For 6 crystals that contain silicon, the table gives net spin moment per atom, volume per atom and density as calculated with PBE in VASP. The mean atomic mass needs no calculation of the crystal, since the formula fixes it.

| crystal | structure | net moment per atom (μB) | volume per atom (Å³) | density (g/cm³) | mean atomic mass (u) |
|---|---|---|---|---|---|
| CrSi | zinc blende | 1.0 | 20.470 | 3.25 | 40.04 |
| NaTiSi2O6 | C2/c | 0.1 | 11.188 | 3.31 | 22.30 |
| Fe2SiO4 | spinel | 1.1 | 10.038 | 4.82 | 29.11 |
| La2MnRuSi2 | P-4m2 | 0.4 | 21.175 | 6.40 | 81.67 |
| LiFe3Co3Si3Ge | R3m | 0.5 | 11.849 | 6.47 | 46.20 |
| TiCo6SiGe5 | P-6m2 | 0.0 | 12.767 | 7.93 | 60.98 |

Of the crystals in the table, TiCo6SiGe5 has the highest density, 7.93 g/cm³, and CrSi the lowest density, 3.25 g/cm³. The density and the mean atomic mass tend to rise together: a crystal whose density is higher usually has a higher mean atomic mass. Against the trend, the mean atomic mass of NaTiSi2O6 (22.30 u) is lower than that of CrSi (40.04 u), even though the density of NaTiSi2O6 is higher, 3.31 g/cm³ against 3.25 g/cm³. La2MnRuSi2 and LiFe3Co3Si3Ge have nearly the same density, 6.40 g/cm³ and 6.47 g/cm³, yet clearly different values of mean atomic mass: 81.67 u and 46.20 u.